In this round I calculated net spin moment per atom and work function for 6 films with (0001) faces using VASP with PBEsol+SOC, and I list the values here. The crystal structures used here had already been relaxed with PBEsol before I ran these calculations.

| crystal | crystal structure | film | net moment per atom (μB) | work function (eV) |
|---|---|---|---|---|
| CoNiPt(0001) | – | 12 Å, Pt at the surface | 0.87 | 5.32 |
| Co3Ir2(0001) | – | 10 Å, Ir at the surface | 1.05 | 5.47 |
| Co(0001) | hcp | 6.0 Å | 1.62 | 5.14 |
| CoNi2(0001) | P-3m1 | 12.0 Å | 1.01 | 5.01 |
| CoNiCu(0001) | – | 12 Å, Cu at the surface | 0.74 | 5.06 |
| FeCoNi(0001) | – | 12 Å, Fe at the surface | 1.55 | 5.26 |

Co3Ir2(0001) comes out with the largest work function in the table, 5.47 eV, while the smallest work function, 5.01 eV, belongs to CoNi2(0001). The values of work function do not follow the net spin moment per atom in any obvious way.